### Films with (001) faces: calculated work function and density of states near the Fermi level

The table below gives the work function and density of states near the Fermi level for 7 films with (001) faces. All values were obtained from PBEsol calculations carried out in Quantum ESPRESSO.

```
crystal,crystal structure,film,work function (eV),DOS within 0.2 eV of the Fermi level (states/eV per atom)
CoCu(001),P2/m,22.3 Å,5.01,0.9
Ni3PtSi4(001),–,"11 Å, Pt at the surface",4.65,0.3
SnC(001),Pnnm,7.1 Å,4.52,0.3
AlCu(001),–,"7 Å, Al at the surface",4.52,0.5
Ti2Zn(001),–,"11 Å, Ti at the surface",4.12,1.4
Mg3Ru2(001),P4_132,5.2 Å,3.95,0.6
CaSi(001),–,"8 Å, Ca at the surface",3.50,0.5
```

No systematic correlation between the work function and the density of states near the Fermi level is apparent in these data.